## Crystals that contain cadmium: density, formation energy and volume per atom from calculations

The table below lists 12 crystals that contain cadmium with their density, formation energy and volume per atom. All of these values come from MACE-MPA-0 calculations run in MACE 0.3.16.

```
crystal,structure,density (g/cm³),formation energy (eV/atom),volume per atom (Å³)
Zn3CdS4,R3m,4.20,-0.75,21.61
Cd4SeS3,P3m1,4.76,-0.64,27.24
Cd5Se2S3,R3m,4.87,-0.63,27.83
AlCdNO,Pmc2_1,5.38,-1.36,13.07
ZnCd2Te3,P6_3mc,5.41,-0.48,34.41
Nb2Cd3As4,P-43m,6.13,0.00,24.75
Zn4CdHg3Se8,R3m,6.16,-0.49,27.08
ZnCd3O4,P-43m,6.17,-1.23,15.70
Cd2AsI,P-6m2,6.21,-0.21,28.54
CdSe,NiAs type,6.65,-0.45,23.90
CdSnO3,Pnma,7.39,-1.56,12.55
Ta2ZnCdO7,Imma,7.63,-2.38,12.90
```

In general, a larger volume per atom comes with a higher formation energy in this table, with some exceptions. Not every pair fits. For Cd4SeS3 the volume per atom is 27.24 Å³ and for CdSe it is 23.90 Å³, so Cd4SeS3 is ahead there. Its formation energy, however, is lower: -0.64 eV/atom for Cd4SeS3, -0.45 eV/atom for CdSe. Comparing Cd5Se2S3 with Nb2Cd3As4 likewise goes against the trend. With 27.83 Å³, Cd5Se2S3 has a larger volume per atom than Nb2Cd3As4 at 24.75 Å³, but Cd5Se2S3 ends up with a formation energy of -0.63 eV/atom, which is lower than the 0.00 eV/atom we get for Nb2Cd3As4.